Here we consider 13 crystals that contain oxygen and report their minimum optical phonon frequency and density, which were calculated at the MACE-MPA-0 level with MACE.

<table>
<tr><th>crystal</th><th>structure</th><th>min. optical phonon at Γ (cm⁻¹)</th><th>density (g/cm³)</th></tr>
<tr><td>LaAlSnPbO6</td><td>F-43m</td><td>-182</td><td>7.8</td></tr>
<tr><td>Ca2TaBiO6</td><td>I4/m</td><td>-191</td><td>6.5</td></tr>
<tr><td>TaRuO4</td><td>Cmmm</td><td>-72</td><td>8.2</td></tr>
<tr><td>CaYGaO4</td><td>I4mm</td><td>-51</td><td>5.1</td></tr>
<tr><td>GePb2O6</td><td>C222</td><td>-105</td><td>4.6</td></tr>
<tr><td>Na3PH6O7</td><td>R3</td><td>107</td><td>2.2</td></tr>
<tr><td>LaScNiO4</td><td>I4mm</td><td>-177</td><td>5.9</td></tr>
<tr><td>TiO2</td><td>rutile</td><td>-112</td><td>4.1</td></tr>
<tr><td>Y2TaNbO8</td><td>P2</td><td>116</td><td>6.3</td></tr>
<tr><td>Ba2Ca2MgPd3O8</td><td>P4/mmm</td><td>-100</td><td>5.3</td></tr>
<tr><td>SnSiO4</td><td>I-4m2</td><td>-81</td><td>5.0</td></tr>
<tr><td>HfSiGePbO8</td><td>P2</td><td>107</td><td>7.8</td></tr>
<tr><td>CuPb2O3</td><td>Immm</td><td>-125</td><td>9.3</td></tr>
</table>

In terms of density, the table spans from Na3PH6O7, at 2.2 g/cm³, up to CuPb2O3, at 9.3 g/cm³. There is no evident connection here between the density and the minimum optical phonon frequency. When reading the phonon frequencies in this table, it helps to recall that a negative value marks an imaginary frequency. This tells us that the structure would not remain stable in this form. These results do not establish that each crystal can actually be made. Some of the structures considered exist only on paper.